## Gap between filled and empty levels and maximum shift of a host atom of point defects in crystals that contain cadmium

Below are the gap between filled and empty levels and maximum shift of a host atom of 8 point defects in crystals that contain cadmium. Each value comes from an r2SCAN calculation carried out in the unnamed code.

| crystal | crystal structure | defect | gap between filled and empty levels (eV) | max. shift of a host atom (Å) |
|---|---|---|---|---|
| Zn2Cd2SeS3 | R3m | S-on-Se antisite, cell of 32 atoms | 1.67 | 0.08 |
| Cd2SnS3 | P-3m1 | Cd-on-Sn antisite, cell of 24 atoms | 0.00 | 0.08 |
| CdSnAs2 | P-4m2 | As-on-Sn antisite, cell of 32 atoms | 0.00 | 0.13 |
| MgZnCdO3 | P3m1 | O vacancy (next to 3 Mg and 1 Zn), cell of 35 atoms | 0.14 | 0.34 |
| CaCdSi2O6 | C2/c | Cd vacancy, cell of 39 atoms | 0.00 | 0.35 |
| CdS | R3m | S vacancy, −0.75% biaxial strain in the (111) plane, cell of 31 atoms | 2.14 | 0.58 |
| Zn3CdSeS3 | Cm | S vacancy (site 3 of 3), +1.6% biaxial strain in the (001) plane, cell of 31 atoms | 1.73 | 1.06 |
| ZnBe2Cd3Te6 | P1 | Te vacancy (site 4 of 6), cell of 35 atoms | 1.88 | 1.35 |

The maximum shift of a host atom and the gap between filled and empty levels largely go together: a larger maximum shift of a host atom usually comes with a larger gap between filled and empty levels. One exception is the Cd vacancy in CaCdSi2O6, which has a larger maximum shift of a host atom than the S-on-Se antisite in Zn2Cd2SeS3 (0.35 Å against 0.08 Å) but a smaller gap between filled and empty levels (0.00 eV against 1.67 eV). A mean maximum shift of a host atom of 0.71 Å belongs to the 4 crystals that contain zinc, and one of 0.28 Å to all the others.